## Crystals that contain nickel: elastic constant C44 and formation energy

Here are 21 crystals that contain nickel, each with its elastic constant C44 and formation energy. None of these numbers is measured. They come from SevenNet-l3i5 calculations that I ran in SevenNet.

```
crystal,structure,C44 (GPa),formation energy (eV/atom)
Al5Ni2,P6_3/mmc,42,-0.453
EuAl9NiPd,P-6m2,28,-0.420
Ni2Ge3,P-3m1,8,-0.133
MnNi6Pt,P4/mmm,102,-0.069
Al3NiRhRu,P4mm,55,-0.846
Al3NiPtIr,P4mm,51,-0.871
NiPtRu2Si8,R3m,36,-0.419
CoNiRu2Si8,R3m,51,-0.413
In2Ni,I4/mcm,18,-0.163
Ni3Cu3Sn2,R-3m,10,-0.084
Mn2Ni4HgGe,R-3m,25,-0.091
Al3NiCu,P-3m1,42,-0.442
RbIn6Ni4,P-6m2,21,-0.011
Al6CoNiRu,P3m1,19,-0.393
BaNiSe2,R-3m,21,-0.792
MgNi2Si,P6_3/mmc,52,-0.468
MnNi3N,P4/mmm,39,-0.053
Ni3Ru5,Im-3m,145,0.237
MnNiBi2,P-3m1,39,0.072
Al5NiPt4,P3m1,59,-0.741
Al4Co2NiPt,P4/mmm,71,-0.744
```

Ni3Ru5 has the highest elastic constant C44 here (145 GPa), while Ni2Ge3 sits at the other end with 8 GPa. There is no obvious pattern connecting the elastic constant C44 with the formation energy in this set.

A calculation of this kind cannot settle whether every crystal here can be made, and a few of them exist only on paper.